Crystals of space group Pnc2: density, band gap, volume per atom and lattice parameter c

The numbers in this table are calculated, not measured: density, band gap, volume per atom and lattice parameter c for 8 crystals of space group Pnc2, from r2SCAN runs in the unnamed code.

\begin{tabular}{lrrrr}
\hline
crystal & density (g/cm³) & band gap (eV) & volume per atom (Å³) & c (Å) \\
\hline
SnSiO4 & 5.96 & 3.35 & 9.79 & 5.4537 \\
TiVO4 & 4.54 & 0.00 & 9.92 & 5.4736 \\
NbAlO4 & 5.04 & 3.55 & 10.09 & 5.4590 \\
TaAlO4 & 7.45 & 4.15 & 10.10 & 5.4665 \\
ScTaO4 & 6.89 & 4.15 & 11.65 & 5.6853 \\
HfSnO4 & 8.29 & 3.74 & 12.06 & 5.7087 \\
ZrHfO4 & 7.47 & 5.01 & 12.36 & 5.7334 \\
Y4S3O3 & 3.97 & 3.08 & 20.88 & 6.3244 \\
\hline
\end{tabular}

Density and band gap tend to go up together here: where the density is higher, the band gap is mostly larger as well. HfSnO4 and TaAlO4 don't fit this. The density of HfSnO4 is higher (8.29 g/cm³ vs. 7.45 g/cm³), but its band gap of 3.74 eV is smaller than the 4.15 eV of TaAlO4. ZrHfO4 comes out with the largest band gap, 5.01 eV. The smallest band gap belongs to TiVO4, at 0.00 eV.